## Table of minimum direct gap and mean nearest-neighbour distance for crystals that contain gallium

The minimum direct gap and mean nearest-neighbour distance of 21 crystals that contain gallium were calculated with PBE in VASP and are tabulated below.

```
crystal            minimum direct gap (eV)  mean nearest-neighbour distance (Å)
GaCuTe2 (I-42d)                       0.19                                2.617
Al2Ga2InSb5 (Cm)                      0.20                                2.708
YSc6GaN8 (Pmm2)                       0.23                                2.240
GaInN2 (I-42d)                        0.31                                2.031
GaCuSeS (Cc)                          0.35                                2.345
Ga2InAsP2 (I-4m2)                     0.52                                2.452
Al3GaB2P6 (Cm)                        0.71                                2.151
AlGa4As4P (Cm)                        0.72                                2.446
Ga2CoO4 (spinel)                      0.98                                2.000
Ga2BAsN4 (Pm)                         1.66                                1.772
Al2GaP3 (Cm)                          1.73                                2.380
Sc2Al3GaN6 (C2/m)                     1.77                                2.101
Al5GaP6 (P31m)                        2.12                                2.381
Sc4GaN5 (R3m)                         2.37                                2.071
TiGa2O5 (C2/c)                        2.49                                1.930
AlGaO3 (Cc)                           3.13                                1.804
Sr2NbGaO6 (Fm-3m)                     3.33                                2.155
SrScGaO4 (I4mm)                       3.43                                1.963
YAlGa2O6 (R3)                         3.46                                1.964
Sc3GaO6 (R3)                          4.31                                2.029
LaGa3B4O12 (R32)                      4.38                                1.522
```

Minimum direct gap and mean nearest-neighbour distance tend to move in opposite directions, a larger minimum direct gap mostly going with a smaller mean nearest-neighbour distance. Al5GaP6 departs from this: its minimum direct gap is larger than that of GaInN2 (2.12 eV against 0.31 eV), yet its mean nearest-neighbour distance is larger (2.381 Å against 2.031 Å). The minimum direct gap of Sc3GaO6 (4.31 eV) is close to that of LaGa3B4O12 (4.38 eV), while the mean nearest-neighbour distance is 2.029 Å and 1.522 Å respectively.